What you see in the table are the lattice parameter c and mean nearest-neighbour distance of 12 crystals of space group Pna2_1, calculated with LDA using SIESTA.

| crystal | c (Å) | mean nearest-neighbour distance (Å) |
|---|---|---|
| LiInSe2 | 6.754 | 2.5088 |
| ZnSiN2 | 4.975 | 1.7992 |
| MgSiAs2 | 6.554 | 2.4006 |
| LiGaSe2 | 6.499 | 2.4182 |
| MgSiSb2 | 7.146 | 2.6153 |
| LiGaO2 | 4.952 | 1.8667 |
| ZnSnN2 | 5.439 | 2.0260 |
| CdTiO3 | 7.557 | 1.9843 |
| ZnGeN2 | 5.159 | 1.8936 |
| LiAlSe2 | 6.460 | 2.4063 |
| InAlN2 | 5.334 | 1.9421 |
| MgSiP2 | 6.298 | 2.3036 |

In general, a larger mean nearest-neighbour distance comes with a larger lattice parameter c in this table, with some exceptions. One pair that breaks the pattern is LiGaSe2 and CdTiO3. The mean nearest-neighbour distance of LiGaSe2 is 2.4182 Å and that of CdTiO3 is 1.9843 Å, yet the lattice parameter c of LiGaSe2, 6.499 Å, is smaller than the 7.557 Å of CdTiO3. The mean nearest-neighbour distance is largest for MgSiSb2 (2.6153 Å) and smallest for ZnSiN2 (1.7992 Å).